### Computed values for crystals that contain zinc: Debye temperatures

Calculations with PBE in the unnamed code give the Debye temperatures of the 9 crystals that contain zinc listed in the table below. The mean atomic mass in the table is not a result of the calculations. It follows directly from the formula.

```
crystal    structure  elastic Debye temperature (K)  mean atomic mass (u)
MgZnTe2       P4/mmm                            219                    86
Mg2ZnCdO4       Amm2                            368                    36
Zn3CdO4        P-43m                            337                    47
ZnNiSe2         R-3m                            274                    71
ZnCdGeO4        Pmma                            434                    45
YZn        CsCl type                            284                    77
Mg3ZnSe4       P-43m                            252                    57
ZnCd2Se2S      I-4m2                            219                    80
La4Mg3Zn       Im-3m                            225                    87
```

The 3 crystals that contain oxygen have a mean Debye temperature of 380 K, the others one of 246 K. The Debye temperature tends to run against the mean atomic mass. Crystals whose mean atomic mass is higher mostly show a lower Debye temperature, though not in every case. One departure from the rule is found in YZn, whose mean atomic mass of 77 u is higher than the 57 u of Mg3ZnSe4, while its Debye temperature of 284 K is higher than the 252 K of Mg3ZnSe4.